Calculated ionisation energy, electron affinity and minimum direct gap for films with (001) faces

The table lists ionisation energy, electron affinity and minimum direct gap for 8 films with (001) faces, calculated with WC in SIESTA 5.4.2. The geometries were taken from an earlier relaxation with PBE.

| crystal | crystal structure | film | ionisation energy (eV) | electron affinity (eV) | minimum direct gap (eV) |
|---|---|---|---|---|---|
| Mg2ZnO3(001) | Immm | 9.1 Å | 4.21 | 2.75 | 1.46 |
| YN(001) | rock salt | 7.4 Å | 2.92 | 2.67 | 0.25 |
| TiO2(001) | Pnma | 18.1 Å | 6.27 | 3.87 | 2.61 |
| ZnSnO3(001) | C2/m | 15.3 Å | 7.58 | 6.02 | 1.61 |
| SrCuO2(001) | Cmcm | 8.0 Å | 3.67 | 3.14 | 0.53 |
| Na4SnS4(001) | P-42_1c | 7.0 Å | 5.73 | 3.59 | 2.14 |
| In2WO6(001) | P4_2/mnm | 19.3 Å | 4.63 | 3.48 | 1.15 |
| K2Au2GeSe4(001) | Fddd | 11.8 Å | 4.74 | 3.24 | 1.62 |

In most pairs, the crystal with the higher ionisation energy also has the larger minimum direct gap. ZnSnO3(001) and Na4SnS4(001) go against this. The ionisation energy is 7.58 eV for ZnSnO3(001) and 5.73 eV for Na4SnS4(001), while the minimum direct gap is 1.61 eV for ZnSnO3(001) and 2.14 eV for Na4SnS4(001), so ZnSnO3(001) has the smaller minimum direct gap despite its higher ionisation energy. The minimum direct gap ranges from 0.25 eV for YN(001) up to 2.61 eV for TiO2(001).